**Point defects in crystals that contain zirconium compared by maximum atomic spin moment and distance to the site's neighbours**

Below are 12 point defects in crystals that contain zirconium. For each, maximum atomic spin moment and distance to the site's neighbours were computed with PBE in the unnamed plane-wave code.

| crystal | crystal structure | defect | max. spin moment of an atom (μB) | mean distance to neighbours (Å) |
|---|---|---|---|---|
| SrZrAg2Te4 | Cmm2 | Ca-doped, cell of 32 atoms | 0.141 | 3.15 |
| ZrHf3O8 | P2/m | F-doped, cell of 24 atoms | 0.186 | 2.29 |
| Sr2ZrHfO6 | I4/m | N-doped, cell of 30 atoms | 0.561 | 2.15 |
| ZrHfGe2O8 | I-4 | Bi-doped, cell of 24 atoms | 0.145 | 2.12 |
| ZrZnF6 | Fm-3m | 16.7% O | 0.748 | 2.02 |
| ZrHfSi2O8 | I-4m2 | Bi-doped, cell of 48 atoms | 0.143 | 2.33 |
| ZrTiS4 | Pmmn | Fe-doped, cell of 24 atoms | 2.799 | 2.40 |
| ZrHfO4 | C2/m | 25% Sb | 0.149 | 2.15 |
| La4Zr3HfO14 | R-3m | F-doped, cell of 44 atoms | 0.082 | 2.26 |
| ZrNiF6 | Fm-3m | In-doped, cell of 32 atoms | 1.481 | 2.10 |
| ZrOs | CsCl type | 12.5% Co | 1.157 | 2.82 |
| Zr3Hf3N4O6 | Cm | 16.7% V | 0.795 | 2.08 |

In this table the distance to the site's neighbours neither rises nor falls with the maximum atomic spin moment in any clear way. The distance to the site's neighbours ranges from 2.02 Å for ZrZnF6 with 16.7% O to 3.15 Å for Ca-doped SrZrAg2Te4. Of the crystals, 7 contain oxygen. Their mean distance to the site's neighbours is 2.20 Å, against 2.50 Å for the others.